The shear modulus, maximum zone-centre phonon frequency without LO shift and minimum optical phonon frequency of 7 crystals of four elements are tabulated below. I obtained them from calculations with MACE-MPA-0+D3(BJ), carried out in MACE.

| crystal | shear modulus (GPa) | max. phonon at Γ, no LO shift (cm⁻¹) | min. optical phonon at Γ (cm⁻¹) |
|---|---|---|---|
| Sr2HfPbO6 (P4/m) | 77.5 | 697.1 | -38 |
| Sr2ZrPbO6 (P4/mmm) | 72.1 | 746.4 | -183 |
| Sc3Al4GaN8 (Cm) | 68.3 | 746.2 | 111 |
| Sc2Zn2CdO6 (R3m) | 34.8 | 636.6 | 39 |
| ZnAl4As4Se (R3m) | 34.0 | 364.4 | 45 |
| InSb3Te3Se3 (Cm) | 14.6 | 185.1 | 39 |
| Li2HgSiTe4 (I-42m) | 9.4 | 364.3 | 30 |

No crystal in the table exceeds Sr2HfPbO6 in shear modulus (77.5 GPa), and none falls below Li2HgSiTe4 (9.4 GPa). The data show a positive link between maximum zone-centre phonon frequency without LO shift and shear modulus, although some crystals may not follow it. Not every crystal fits. Compared with Sr2HfPbO6, Sr2ZrPbO6 has a higher maximum zone-centre phonon frequency without LO shift (746.4 cm⁻¹ versus 697.1 cm⁻¹) but a lower shear modulus (72.1 GPa versus 77.5 GPa). The 3 crystals that contain oxygen have a mean shear modulus of 61.5 GPa. For the others the mean is 31.6 GPa.

For the table of phonon frequencies, the convention I follow is that a negative number marks an imaginary frequency. An imaginary frequency indicates that this form of the structure is not stable. Calculations of this kind cannot tell me whether every crystal here can be made, and some are known only on paper.